### The energy above the bulk and in-plane Young's modulus of single layers

Calculations with MACE-MPA-0+D3(BJ) in MACE 0.3.16 give the energy above the bulk and in-plane Young's modulus of the 10 single layers collected in the table.

```
crystal	energy above the bulk (J/m²)	in-plane Young's modulus (N/m)
WSe2	0.49	120.36
InS	0.33	60.39
GaSe	0.32	67.24
InTe	0.28	38.47
SnS2	0.38	67.75
GaTe	0.33	53.10
Bi2Te3	0.49	46.51
BiSbTeSe2	0.39	44.20
BiSbTe3	0.51	45.01
GaInS2	0.33	53.20
```

The energy above the bulk ranges from 0.28 J/m² for InTe to 0.51 J/m² for BiSbTe3. Ordering the crystals by energy above the bulk does not bring any evident order to their in-plane Young's modulus. If we separate the 3 crystals that contain bismuth from the rest, we find a mean energy above the bulk of 0.46 J/m² for them and of 0.35 J/m² for the others.